The table below holds calculated values of electron affinity and minimum direct gap for 11 films with (110) faces. All of them come from rSCAN runs in GPAW 26.7.0. The calculations start from structures already relaxed with PBEsol.

```
crystal,crystal structure,film,electron affinity (eV),minimum direct gap (eV)
LiCl(110),rock salt,5.4 Å,1.438,5.300
LiH(110),rock salt,7.0 Å,1.025,3.369
Na2Te(110),antifluorite,10.2 Å,2.374,2.582
GeS2(110),I-42d,9.8 Å,4.699,2.264
GaP(110),zinc blende,15.4 Å,4.280,2.023
SiGe(110),zinc blende,"5.9 Å, H-capped",3.129,1.769
CdTe(110),zinc blende,11.4 Å,3.822,1.720
GaCuSe2(110),I-42d,7.9 Å,3.986,1.386
Ge(110),diamond,"10.0 Å, H-capped",3.596,1.337
ZnSnAs2(110),I-42d,8.3 Å,4.505,1.054
AlP(110),zinc blende,5.8 Å,5.257,0.761
```

Crystals with a larger electron affinity mostly have a smaller minimum direct gap. GeS2(110) and Ge(110) go against this tendency: GeS2(110) has the larger electron affinity (4.699 eV against 3.596 eV), yet its minimum direct gap is larger (2.264 eV against 1.337 eV). AlP(110) has the largest electron affinity in the table, 5.257 eV, and LiH(110) the smallest, 1.025 eV.